### Rhodium-doped crystals, calculated change in volume per atom and distance to the site's neighbours

The following table gives change in volume per atom and distance to the site's neighbours for 10 rhodium-doped crystals. These are calculated values, obtained with the unnamed code at the r2SCAN+D3(BJ) level.

| crystal | crystal structure | defect | change in volume (%) | mean distance to neighbours (Å) |
|---|---|---|---|---|
| TiO2 | P4_2/mnm | Rh-doped, cell of 48 atoms | 0.20 | 1.98 |
| VPt3S8 | P-3m1 | Rh-doped, cell of 36 atoms | −2.88 | 2.36 |
| SnS2 | CdI2 type | Rh-doped, cell of 27 atoms | −4.05 | 2.39 |
| WS2 | P6_3/mmc | Rh-doped, cell of 24 atoms | 0.62 | 2.43 |
| HfS2 | CdI2 type | Rh-doped, cell of 27 atoms | −3.66 | 2.44 |
| InSe | P-6m2 | Rh-doped, cell of 32 atoms | −1.78 | 2.44 |
| SnSe2 | CdI2 type | Rh-doped, cell of 27 atoms | −4.16 | 2.51 |
| MoSe2 | P6_3/mmc | Rh-doped, cell of 24 atoms | 0.53 | 2.54 |
| GaSb | zinc blende | Rh-doped, cell of 32 atoms | −0.58 | 2.55 |
| RuSi | P2_13 | Rh-doped, cell of 32 atoms | 0.04 | 2.68 |

Of the crystals listed, Rh-doped WS2 has the largest change in volume per atom (0.62 %) and Rh-doped SnSe2 the smallest (−4.16 %). For this set of crystals, knowing the change in volume per atom gives little guide to the distance to the site's neighbours.